Using the unnamed code with HSE06, we obtained the maximum atomic spin moment and maximum gap near the Fermi level of 18 point defects in crystals that contain oxygen, listed below.

\begin{tabular}{lrrrr}
\hline
crystal & crystal structure & defect & max. spin moment of an atom (μB) & max. gap near the Fermi level (eV) \\
\hline
NbAlO4 & C2/m & P-doped, cell of 48 atoms & 0.424 & 2.0 \\
HfO2 & P4\_2/nmc & 25\% V & 0.815 & 2.7 \\
Ag2SO3 & P2\_1/c & Sb-doped, cell of 48 atoms & 0.270 & 2.4 \\
YVO4 & I4\_1/a & P-doped, cell of 24 atoms & 0.375 & 1.6 \\
Sr2TiO4 & I4/mmm & P-doped, cell of 35 atoms & 0.310 & 1.8 \\
Al2O3 & Pbcn & Hg-doped, cell of 40 atoms & 0.262 & 4.2 \\
MgAl2O4 & Cmcm & Zn-doped, cell of 70 atoms & 0.577 & 5.6 \\
BeO & P4\_2/mnm & P-doped, cell of 32 atoms & 0.305 & 3.7 \\
Ba3V2O8 & R-3m & 3.12\% P & 0.423 & 1.7 \\
AlAgO2 & Pna2\_1 & P-doped, cell of 32 atoms & 0.295 & 0.9 \\
In2O3 & R-3c & P-doped, cell of 30 atoms & 0.534 & 0.7 \\
Sr3GeO5 & P-43m & Ge vacancy, cell of 35 atoms & 0.720 & 2.4 \\
Nb2O5 & C2/c & H-doped, cell of 28 atoms & 0.410 & 2.7 \\
YAlO3 & Pnma & 4.17\% P & 0.388 & 3.4 \\
Li2O & antifluorite & Cd-doped, cell of 48 atoms & 0.129 & 4.0 \\
Bi2SeO2 & I4/mmm & Gd-doped, cell of 25 atoms & 6.951 & 1.5 \\
ZrO2 & P2\_1/c & 25\% Lu & 0.751 & 3.6 \\
LiTaO3 & R3c & 12.5\% Ga & 0.592 & 2.9 \\
\hline
\end{tabular}

No clear trend links the maximum gap near the Fermi level to the maximum atomic spin moment within this table. In this set, the maximum atomic spin moment spans 0.129 μB (Cd-doped Li2O) to 6.951 μB (Gd-doped Bi2SeO2).